Using CP2K, LDA calculations were carried out for 15 films with (110) faces. The table holds their calculated work function and density of states near the Fermi level. Before these calculations, the structures were relaxed with PBEsol.

| crystal | crystal structure | film | work function (eV) | DOS within 0.2 eV of the Fermi level (states/eV per atom) |
|---|---|---|---|---|
| Al2Cu(110) | antifluorite | 10.1 Å | 4.6 | 0.3 |
| ZrN(110) | rock salt | 11.2 Å | 3.2 | 0.4 |
| Zn2FeO3(110) | – | 9 Å, Fe at the surface | 4.0 | 0.4 |
| ZrTiN2(110) | P4/mmm | 8.8 Å | 2.8 | 0.4 |
| GaIn(110) | CsCl type | 7.5 Å | 4.3 | 0.5 |
| TiSiGe(110) | F222 | 6.3 Å | 4.8 | 0.5 |
| NiCuSe2S2(110) | P2/m | 11.6 Å | 5.1 | 0.6 |
| CoSi2(110) | fluorite | 7.5 Å | 5.2 | 0.6 |
| MoSiGe(110) | I4mm | 6.9 Å | 4.6 | 0.7 |
| LaNi2SiGe(110) | I4mm | 4.1 Å | 3.9 | 0.8 |
| MnCo2Si(110) | Heusler | 5.9 Å | 4.7 | 0.9 |
| TiVN2(110) | P4/mmm | 4.1 Å | 3.6 | 0.9 |
| Ti4CO(110) | – | 7 Å, Ti at the surface | 3.1 | 1.3 |
| Ti2HgSn(110) | Pmmm | 7.3 Å | 4.5 | 1.3 |
| NiCu(110) | CsCl type | 7.9 Å | 5.3 | 1.4 |

Across the entries, the work function and the density of states near the Fermi level varied without a clear pattern between them. With an almost equal work function, at 5.2 eV and 5.3 eV, CoSi2(110) and NiCu(110) still differed in the density of states near the Fermi level, at 0.6 states/eV per atom and 1.4 states/eV per atom.